### Work function and density of states near the Fermi level of films with (001) faces

The rows hold 9 films with (001) faces. Their work function and density of states near the Fermi level are calculated values, obtained with PBE in SIESTA. Before these calculations, each structure was relaxed with PBEsol.

```
crystal        crystal structure                    film  work function (eV)  DOS within 0.2 eV of the Fermi level (states/eV per atom)
Ni3Pd2(001)                    –  9 Å, Pd at the surface                 5.0                                                        1.5
TiSe(001)                   Pnma                  12.3 Å                 3.8                                                        1.1
Ti2Pd3(001)                 Cmcm                   4.6 Å                 4.0                                                        0.9
TiTa2Si6(001)               C222                  13.1 Å                 3.9                                                        0.6
TiNbN2(001)             I4_1/amd                   6.4 Å                 2.6                                                        0.5
NiRuGe2(001)                P2_1                  14.2 Å                 4.3                                                        0.5
Nb2CN(001)                  Pmmn                  12.5 Å                 3.2                                                        0.4
TiAl2(001)              I4_1/amd                  18.1 Å                 4.0                                                        0.4
MoP4(001)                   C2/c                   8.1 Å                 4.8                                                        0.4
```

The work function of Ni3Pd2(001) is the largest here, at 5.0 eV. That of TiNbN2(001) is the smallest, at 2.6 eV. Across these rows, density of states near the Fermi level and work function vary without a clear pattern. The crystals that contain titanium, 5 of them, have a mean work function of 3.7 eV. For those that do not, it is 4.3 eV.